I ran PET-OMAD-S calculations in UPET for 7 tantalum-doped crystals, and the table collects the resulting distance to the site's neighbours and substitution energy.

```
crystal	crystal structure	defect	mean distance to neighbours (Å)	substitution energy (eV)
WMoSi4	P2	Ta-doped, cell of 36 atoms	2.635	-0.414
WMoO6	P4/nmm	Ta-doped, cell of 32 atoms	1.925	-1.771
Zr5Ge3	P6_3/mcm	Ta-doped, cell of 32 atoms	3.189	1.105
NbTe2	–	Ta-doped, sheet, cell of 36 atoms	2.781	0.276
CaRh2	cubic Laves	Ta-doped, cell of 24 atoms	3.038	0.516
ZrNi2Si2	I4/mmm	Ta-doped, cell of 25 atoms	2.942	1.615
Zr3NbC4	R-3m	Ta-doped, cell of 32 atoms	2.255	0.260
```

If I sort the table by substitution energy, Ta-doped ZrNi2Si2 comes out on top at 1.615 eV and Ta-doped WMoO6 at the bottom at -1.771 eV. I see a general tendency for the distance to the site's neighbours to be larger when the substitution energy is higher. It is a tendency, not a law. Ta-doped ZrNi2Si2 and Ta-doped Zr5Ge3 break the pattern. With 1.615 eV, Ta-doped ZrNi2Si2 has the higher substitution energy (against 1.105 eV for Ta-doped Zr5Ge3), while its distance to the site's neighbours of 2.942 Å is smaller than the 3.189 Å of Ta-doped Zr5Ge3. Averaging the substitution energy gives 0.993 eV for the 3 crystals that contain zirconium and -0.348 eV for all the others.

All defects here are neutral, and I give their energies for atoms exchanged with the pure elements.